## Films with (11-20) faces that contain phosphorus: calculated surface energy, density of states near the Fermi level and band gap

The table below lists the surface energy, density of states near the Fermi level and band gap of 12 films with (11-20) faces that contain phosphorus, calculated with PBEsol in the unnamed plane-wave code.

\begin{tabular}{lrrrrr}
\hline
crystal & crystal structure & film & surface energy (J/m²) & DOS within 0.2 eV of the Fermi level (states/eV per atom) & band gap (eV) \\
\hline
CdGeAsP(11-20) & R3m & 6.1 Å & 0.402 & 0.51 & 0.000 \\
SrPdP(11-20) & P6\_3/mmc & 10.2 Å & 1.179 & 0.70 & 0.000 \\
Ni2AsP(11-20) & P-6m2 & 7.0 Å & 1.204 & 0.60 & 0.000 \\
Sc2BiP(11-20) & P6\_3/mmc & 9.4 Å & 1.245 & 0.70 & 0.000 \\
ScP(11-20) & P6\_3/mmc & 5.5 Å & 1.680 & 0.37 & 0.000 \\
Hf2AsP(11-20) & P6\_3/mmc & 5.5 Å & 1.915 & 0.41 & 0.000 \\
HfP(11-20) & P6\_3/mmc & 7.3 Å & 1.934 & 0.55 & 0.000 \\
VP(11-20) & NiAs type & 12.4 Å & 2.273 & 0.77 & 0.000 \\
Ta2AsP(11-20) & P-6m2 & 10.0 Å & 2.599 & 0.55 & 0.000 \\
MoP(11-20) & WC type & 6.4 Å & 2.669 & 0.75 & 0.000 \\
TaWMoP3(11-20) & P3m1 & 9.7 Å & 2.697 & 0.67 & 0.000 \\
Ta2BP(11-20) & R-3m & 10.0 Å & 2.722 & 0.38 & 0.000 \\
\hline
\end{tabular}

Set against the surface energy, the density of states near the Fermi level of these crystals shows no evident trend.